Computed surface energy and minimum direct gap for a set of films with (001) faces

Each of the 7 films with (001) faces in the table has its surface energy and minimum direct gap from a calculation with PBE, run in GPAW 26.7.0.

```
crystal      crystal structure    film  surface energy (J/m²)  minimum direct gap (eV)
CoSbS(001)               P2_13  11.7 Å                   0.85                    0.209
SnSe2(001)               Fd-3m  11.1 Å                   0.22                    0.261
PbTe(001)            rock salt   9.8 Å                   0.20                    0.857
TiO2(001)               rutile   7.4 Å                   1.58                    1.624
KNaTe(001)                Pnma   9.4 Å                   0.26                    1.803
SrI2(001)                 Pnma  12.8 Å                   0.22                    3.370
Na2SO4(001)               Fddd  12.5 Å                   0.29                    4.741
```

The surface energy ranges from 0.20 J/m² for PbTe(001) to 1.58 J/m² for TiO2(001). In this table, the surface energy and the minimum direct gap show no clear relation.